**Comparing volume per atom, minimum direct gap and density across crystals that contain potassium**

We calculated volume per atom, minimum direct gap and density for 12 crystals that contain potassium. The method was HSE06 and the program was VASP 6.6.1. The results are collected in the table below. The mean atomic mass is not a calculated result. It follows directly from the formula of each crystal.

```
crystal	structure	volume per atom (Å³)	minimum direct gap (eV)	mean atomic mass (u)	density (g/cm³)
KTaO2	P6_3/mmc	12.53	1.95	63	8.4
KGaO2	R-3m	12.17	5.14	35	4.8
KMgF3	cubic perovskite	12.82	9.76	24	3.1
KNbO3	R3m	12.94	4.89	36	4.6
KTlO	C2/m	23.95	2.58	86	6.0
KCdF3	cubic perovskite	17.36	6.85	42	4.0
KTaO3	Cmmm	13.40	4.25	54	6.6
KNbO3	P4mm	12.92	3.90	36	4.6
KScS2	R-3m	23.05	3.73	37	2.7
KTaO3	R-3	15.38	6.25	54	5.8
KInO2	R-3m	16.89	2.16	46	4.6
KMg2GaS4	I-42m	23.46	3.84	36	2.5
```

For the density, the two ends of the range are KTaO2 and KMg2GaS4. KTaO2 sits at the top with 8.4 g/cm³, and KMg2GaS4 sits at the bottom with 2.5 g/cm³. On the whole, a higher density goes with a higher mean atomic mass in this table. A few crystals may not follow this.

Not every pair fits. Compare KGaO2 (density 4.8 g/cm³, mean atomic mass 35 u) with KCdF3 (density 4.0 g/cm³, mean atomic mass 42 u). The density is higher for KGaO2, and yet the mean atomic mass is lower. At first sight it is odd that KCdF3 is less dense than KGaO2, since its atoms are heavier. The volume per atom explains it. It is 17.36 Å³ for KCdF3 and 12.17 Å³ for KGaO2. Because density is mass over volume, this difference outweighs the larger mass. Of the crystals in the table, 3 contain tantalum. These have a mean density of 6.9 g/cm³. The other crystals have a mean of 4.1 g/cm³.